## Table of volume per atom and density for crystals of space group R-3m

This table gives calculated volume per atom and density for 12 crystals of space group R-3m. The calculations used PET-OMat-S and were run in UPET 0.3.1.

| crystal | volume per atom (Å³) | density (g/cm³) |
|---|---|---|
| AuPt | 16.6 | 19.55 |
| Hf3Ti2N5 | 10.9 | 10.67 |
| NiRu | 12.5 | 10.64 |
| Nb3Co4Ag | 14.3 | 9.02 |
| Zr4CN3 | 12.4 | 7.02 |
| ZrVN2 | 10.5 | 6.70 |
| AgAsSe2 | 21.8 | 6.48 |
| Zr2C | 17.3 | 6.21 |
| Ti4C3 | 12.8 | 4.23 |
| CsLaS2 | 33.1 | 4.22 |
| AlSi2 | 17.6 | 2.61 |
| B6O | 7.4 | 2.60 |

Among these crystals, CsLaS2 shows the largest volume per atom (33.1 Å³), while B6O shows the smallest (7.4 Å³). A trend linking the volume per atom to the density cannot be discerned among these values. In terms of atoms, density is the mean atomic mass divided by the volume each atom occupies. Expressed in u and Å³, the quotient times 1.6605 is the density in g/cm³.